### Computed shear modulus and Debye temperature of crystals of space group Cm

For 14 crystals of space group Cm, the shear modulus and Debye temperature given here were computed at the PET-OMAD-S level using UPET.

\begin{tabular}{lrr}
\hline
crystal & shear modulus (GPa) & elastic Debye temperature (K) \\
\hline
Cd2Hg6SeS7 & 14.04 & 161 \\
Zn2CdHgP2BrCl & 13.68 & 186 \\
ScGa5N6 & 79.25 & 550 \\
TaNb2W3C5 & 162.99 & 521 \\
MgZn3Hg2Se6 & 17.08 & 192 \\
TiTa2Nb2C5 & 152.82 & 583 \\
Ti3Mo3Si5 & 66.51 & 459 \\
GeSn2TeSe3 & 17.85 & 192 \\
ZnCd3Hg4Te8 & 13.07 & 143 \\
Al5Ga3As4P4 & 33.80 & 362 \\
ScGaN2 & 57.63 & 501 \\
In4Sb3P & 19.40 & 196 \\
Al5InSb5As & 26.28 & 262 \\
Al6Sb3AsP2 & 32.57 & 337 \\
\hline
\end{tabular}

A higher shear modulus usually goes with a higher Debye temperature in this table. One departure concerns Cd2Hg6SeS7 and Zn2CdHgP2BrCl. The shear modulus is 14.04 GPa for Cd2Hg6SeS7 and 13.68 GPa for Zn2CdHgP2BrCl, while the Debye temperature is 161 K and 186 K respectively, so the Debye temperature of Cd2Hg6SeS7 is lower despite the higher shear modulus. Splitting the table by whether the crystals contain mercury gives mean shear moduli of 14.47 GPa for those 4 and 64.91 GPa for the rest. Of all entries, TaNb2W3C5 shows the highest shear modulus (162.99 GPa). At the other end stands ZnCd3Hg4Te8, with 13.07 GPa.